We calculate the substitution energy, distance to the site's neighbours and change in volume per atom of 9 point defects in crystals that contain platinum with SevenNet-0 in SevenNet 0.13.0 and collect the values in the table below.

| crystal | crystal structure | defect | substitution energy (eV) | mean distance to neighbours (Å) | change in volume (%) |
|---|---|---|---|---|---|
| SrPt3P | P4/nmm | Al-doped, cell of 30 atoms | -0.88 | 2.58 | 0.3 |
| Mg2Pt | I4/mcm | Al-doped, cell of 24 atoms | -0.35 | 2.59 | -0.9 |
| Ni3Pt | Cu3Au type | Mn-doped, cell of 32 atoms | -0.15 | 2.62 | 0.4 |
| Pt | fcc | Fe-doped, cell of 27 atoms | -0.09 | 2.73 | -1.2 |
| Al4Ni3Pt | P4/mmm | Cu-doped, cell of 32 atoms | 0.70 | 2.56 | 1.8 |
| Pt2Si | Fmmm | Fe-doped, +1.2% biaxial strain in the (110) plane, cell of 24 atoms | 0.72 | 2.68 | -0.8 |
| Al3Pt2 | P-3m1 | Sn-doped, −0.8% biaxial strain in the (0001) plane, cell of 45 atoms | 1.20 | 2.92 | 1.1 |
| MnPt3 | Cu3Au type | Ag-doped, cell of 32 atoms | 1.22 | 2.83 | 0.7 |
| PdPtSi2 | P2_1/m | Cd-doped, −3% biaxial strain in the (010) plane, cell of 32 atoms | 2.09 | 2.81 | 1.8 |

The table shows a tendency for the substitution energy to increase with the distance to the site's neighbours. Al-doped Mg2Pt and Cu-doped Al4Ni3Pt go against this tendency: Al-doped Mg2Pt has the larger distance to the site's neighbours (2.59 Å against 2.56 Å), yet its substitution energy is lower (-0.35 eV against 0.70 eV). The tendency fails again for Sn-doped Al3Pt2 against Cd-doped PdPtSi2. With 2.92 Å, Sn-doped Al3Pt2 has a larger distance to the site's neighbours than Cd-doped PdPtSi2 with 2.81 Å, while its substitution energy, 1.20 eV, is lower than the 2.09 eV of Cd-doped PdPtSi2. The distance to the site's neighbours peaks at 2.92 Å for Sn-doped Al3Pt2 and bottoms out at 2.56 Å for Cu-doped Al4Ni3Pt. All defects here are neutral. Their energies assume that atoms are exchanged with the pure elements.